# Point defects in crystals that contain gallium: calculated change in volume per atom and distance to the site's neighbours

The following table contains calculated change in volume per atom and distance to the site's neighbours for 8 point defects in crystals that contain gallium. All calculations used PBE and were run in ABINIT.

```
crystal	crystal structure	defect	change in volume (%)	mean distance to neighbours (Å)
Ga3AlN4	Pm	12.5% C	1.8	1.9810
Al5GaN6	Cm	16.7% C	2.6	2.0050
ScAl2GaN4	Pm	25% O, +1.6% biaxial strain in the (001) plane	-0.5	2.0103
Ga2InN3	P6_3mc	16.7% C	1.6	2.0545
AlGa3As2P2	Pmm2	16.7% Cd	2.4	2.5908
Al2GaInP4	P-4m2	12.5% Bi	5.8	2.6633
GaIn3P4	Amm2	25% Se	7.6	2.6980
Ga2InCuO4	P-6m2	25% As	21.0	2.7908
```

Ga2InCuO4 with 25% As shows the largest change in volume per atom of all entries, 21.0 %. At the other end of the range lies ScAl2GaN4 with 25% O, with −0.5 %. On the whole, the distance to the site's neighbours tends to be larger where the change in volume per atom is larger. Ga3AlN4 with 12.5% C and ScAl2GaN4 with 25% O depart from this trend: Ga3AlN4 with 12.5% C has the larger change in volume per atom (1.8 % against −0.5 %), yet its distance to the site's neighbours is smaller (1.9810 Å against 2.0103 Å). Averaged over the 4 crystals that contain nitrogen, the change in volume per atom is 1.4 %. For the other crystals the average is 9.2 %.